**Table of defect formation energy and maximum shift of a host atom for point defects in crystals that contain zirconium**

We calculated the defect formation energy and maximum shift of a host atom of 16 point defects in crystals that contain zirconium with SevenNet-l3i5, using SevenNet, and list them in the following table.

| crystal | crystal structure | defect | defect formation energy (eV) | max. shift of a host atom (Å) |
|---|---|---|---|---|
| Zr | fcc | O interstitial, cell of 28 atoms | -3.22 | 0.04 |
| ZrCr2 | cubic Laves | Cr vacancy, cell of 23 atoms | 1.99 | 0.06 |
| ZrTiN2 | Amm2 | N vacancy (site 2 of 6), cell of 23 atoms | 2.92 | 0.06 |
| Zr5Al2C3 | R-3m | B interstitial, cell of 31 atoms | -0.11 | 0.10 |
| ZrHf3O8 | P1 | O vacancy (site 1 of 8), cell of 23 atoms | 6.55 | 0.11 |
| Zr3Ti2Si3 | P6_3/mcm | Si interstitial, cell of 33 atoms | 0.36 | 0.13 |
| ZrHf5N6 | P-3m1 | Hf vacancy (site 1 of 3), cell of 35 atoms | 2.18 | 0.14 |
| Zr3HfO8 | Pmm2 | O vacancy (site 4 of 6), cell of 23 atoms | 5.85 | 0.16 |
| Zr2HfN3 | I4/mmm | Hf vacancy, cell of 29 atoms | 2.54 | 0.17 |
| ZrHfO4 | Cmmm | Zr vacancy, cell of 23 atoms | 15.99 | 0.20 |
| K2ZrSb2S6 | P-3 | Sb interstitial, cell of 34 atoms | 1.23 | 0.22 |
| Zr2Ga | I4/mcm | O interstitial, cell of 25 atoms | -2.23 | 0.24 |
| Zr2HfTiO8 | I-4 | Ti interstitial, cell of 25 atoms | 1.32 | 0.38 |
| Zr3TiO8 | I-42m | Zr vacancy (8-fold site), cell of 23 atoms | 15.49 | 0.44 |
| Ba2ZrHfO6 | P4/mmm | F interstitial, cell of 31 atoms | -0.32 | 0.88 |
| Zr2Sn2SeS7 | Cm | Se interstitial, cell of 25 atoms | 0.86 | 1.73 |

The values of defect formation energy scatter without a clear dependence on maximum shift of a host atom. Of all entries, the Zr vacancy in ZrHfO4 has the highest defect formation energy, at 15.99 eV, and the O interstitial in Zr the lowest defect formation energy, at -3.22 eV. Grouping the crystals by whether they contain oxygen gives a mean defect formation energy of 7.48 eV for the 6 that do and 0.65 eV for the others.

Each defect is neutral, and its energy assumes that atoms are exchanged with the pure elements.